Table of density and mean nearest-neighbour distance for crystals of three elements

19 crystals of three elements listed. Their density and mean nearest-neighbour distance were calculated with PBEsol, run in GPAW. Mean atomic mass is not a calculated result. It follows from the formula.

| crystal | structure | density (g/cm³) | mean nearest-neighbour distance (Å) | mean atomic mass (u) |
|---|---|---|---|---|
| Pd2PtTe6 | R-3 | 9.067 | 2.69 | 130.39 |
| CsNa2As | Heusler | 3.736 | 3.32 | 63.45 |
| AlIn2N3 | Cmc2_1 | 6.103 | 1.98 | 49.77 |
| TaV3B4 | Imm2 | 8.208 | 2.02 | 47.13 |
| CdAu3Sn | P3m1 | 13.175 | 2.77 | 164.41 |
| CdSnPb | Fmmm | 9.216 | 3.06 | 146.11 |
| Ir3Sn2S2 | R-3m | 11.746 | 2.45 | 125.46 |
| AgSnB | P6_3/mmc | 7.497 | 2.49 | 79.13 |
| IrRu4W | Amm2 | 15.650 | 2.66 | 130.06 |
| Pd5Pt3Mo4 | C2 | 14.169 | 2.71 | 125.10 |
| SrSiB12 | P4/mmm | 2.860 | 1.87 | 17.53 |
| Rb2PtH4 | I4/mmm | 4.350 | 2.02 | 52.86 |
| ZnSe2C2 | Pc | 5.454 | 1.81 | 49.47 |
| VCdO3 | Cmcm | 4.376 | 1.86 | 42.27 |
| LiYSi | P-62m | 3.521 | 2.77 | 41.31 |
| Li3Mg2Bi2 | C2/m | 5.083 | 2.78 | 69.63 |
| Ti6ZnNi | Pm-3 | 5.706 | 2.49 | 51.41 |
| Si2GeN4 | Pm | 3.912 | 1.76 | 26.40 |
| AlInBi2 | R3m | 6.694 | 2.79 | 139.94 |

Largest value of mean nearest-neighbour distance is for CsNa2As (3.32 Å). Smallest is for Si2GeN4 (1.76 Å). Most crystals here follow one pattern. The larger the mean nearest-neighbour distance, the higher the mean atomic mass. A few break it. LiYSi and Ir3Sn2S2 go against this. Mean nearest-neighbour distance: 2.77 Å for LiYSi, 2.45 Å for Ir3Sn2S2. Mean atomic mass: 41.31 u for LiYSi, 125.46 u for Ir3Sn2S2. So LiYSi has the larger mean nearest-neighbour distance but the lower mean atomic mass. Similar mean nearest-neighbour distance, different mean atomic mass: LiYSi (2.77 Å, 41.31 u) and AlInBi2 (2.79 Å, 139.94 u).